Given below: mean nearest-neighbour distance and surface energy of 13 films that contain cobalt. All values were calculated with PET-OMat-S, using UPET.

| crystal | crystal structure | film | mean nearest-neighbour distance (Å) | surface energy (J/m²) |
|---|---|---|---|---|
| FeCoB2(010) | P2_1/m | 7.5 Å | 1.93 | 3.034 |
| CoCuSi2(100) | Pmn2_1 | 10.2 Å | 2.26 | 1.526 |
| CoSi2(111) | fluorite | 9.2 Å | 2.30 | 1.281 |
| CoNi2Si6(11-20) | P-3m1 | 7.5 Å | 2.31 | 1.371 |
| Co3Ni2Ir(10-10) | P-3m1 | 4.4 Å | 2.37 | 2.287 |
| CoNiCu(100) | Imm2 | 6.2 Å | 2.40 | 2.193 |
| CoCu2(110) | C2/m | 7.1 Å | 2.41 | 1.969 |
| Al4GaCo5(110) | P4/mmm | 8.0 Å | 2.44 | 1.933 |
| CoPdGe(100) | P4/nmm | 3.6 Å | 2.45 | 1.395 |
| Co2Cu4Ag(100) | C2/m | 5.3 Å | 2.46 | 1.819 |
| FeCo4Ni4(001) | I4/mmm | 5.2 Å | 2.46 | 2.525 |
| HfCo(110) | CsCl type | 4.4 Å | 2.50 | 1.506 |
| Ta8Co(110) | I4/mmm | 13.5 Å | 2.76 | 2.438 |

In this table, surface energy and mean nearest-neighbour distance show no clear relation.